A table of density of states near the Fermi level and Fermi velocity for crystals of two elements

This table shows the density of states near the Fermi level and Fermi velocity of 12 crystals of two elements. None of the values is measured: all were calculated in Quantum ESPRESSO with PBE. Before these calculations, the structures had been relaxed with another method, PBEsol.

<table>
<tr><th>crystal</th><th>structure</th><th>DOS within 0.2 eV of the Fermi level (states/eV per atom)</th><th>mean Fermi velocity (×10⁵ m/s)</th></tr>
<tr><td>Cu2Ir</td><td>I4/mmm</td><td>0.88</td><td>3.75</td></tr>
<tr><td>NbRu</td><td>P4/mmm</td><td>1.16</td><td>4.65</td></tr>
<tr><td>WMo</td><td>Cmmm</td><td>0.53</td><td>7.76</td></tr>
<tr><td>CoPt</td><td>CsCl type</td><td>1.62</td><td>2.40</td></tr>
<tr><td>ScAg2</td><td>I4/mmm</td><td>0.39</td><td>5.18</td></tr>
<tr><td>FeCo</td><td>CsCl type</td><td>0.68</td><td>4.02</td></tr>
<tr><td>Al3Pt</td><td>C2/m</td><td>0.33</td><td>8.05</td></tr>
<tr><td>SrGa2</td><td>P6/mmm</td><td>0.43</td><td>5.65</td></tr>
<tr><td>LaGe2</td><td>I4/mmm</td><td>0.51</td><td>6.11</td></tr>
<tr><td>BaSi2</td><td>P6/mmm</td><td>0.58</td><td>5.50</td></tr>
<tr><td>IrMo</td><td>Pmma</td><td>0.67</td><td>5.75</td></tr>
<tr><td>SiC</td><td>WC type</td><td>0.28</td><td>10.78</td></tr>
</table>

The density of states near the Fermi level of CoPt, 1.62 states/eV per atom, is the highest in the table, while that of SiC, 0.28 states/eV per atom, is the lowest. The Fermi velocity and the density of states near the Fermi level tend to move in opposite directions: where the Fermi velocity is higher, the density of states near the Fermi level is mostly lower. We should not read too much into this tendency. For WMo the Fermi velocity is 7.76 ×10⁵ m/s and for ScAg2 it is 5.18 ×10⁵ m/s, so WMo has the higher Fermi velocity. Its density of states near the Fermi level, however, is higher, at 0.53 states/eV per atom against 0.39 states/eV per atom.